The following table gives 15 crystals of space group R3m together with their minimum optical phonon frequency and Young's modulus, as obtained from PET-OMat-S calculations run in UPET 0.3.1.

```
crystal     min. optical phonon at Γ (cm⁻¹)  Young's modulus (GPa)
TiTaW5Mo                                114                    226
CoCu2Pt2                                 44                    200
Ga3B2P5                                  64                    157
Li3Ti2Ir3B                               29                    150
Mn2CoAgSb2                               71                     83
AlGa2BSb4                                39                     76
Al4GaSb5                                 35                     71
MgZn4Se4S                                35                     66
MgZn4Se5                                 34                     63
MgZn2Cd2S5                               36                     60
Li4In2CoAg                               60                     55
GaIn2BSb4                                31                     53
Si3GeSn4                                 23                     52
MgCu3HgS5                                30                     42
In4Sb2PN                                 12                     23
```

The Young's modulus follows the minimum optical phonon frequency fairly well here. In most pairs of crystals, the one with the higher minimum optical phonon frequency also has the higher Young's modulus. Look at Li4In2CoAg and Li3Ti2Ir3B to see that the rule is not strict: Li4In2CoAg has a higher minimum optical phonon frequency (60 cm⁻¹ against 29 cm⁻¹), but a lower Young's modulus (55 GPa against 150 GPa).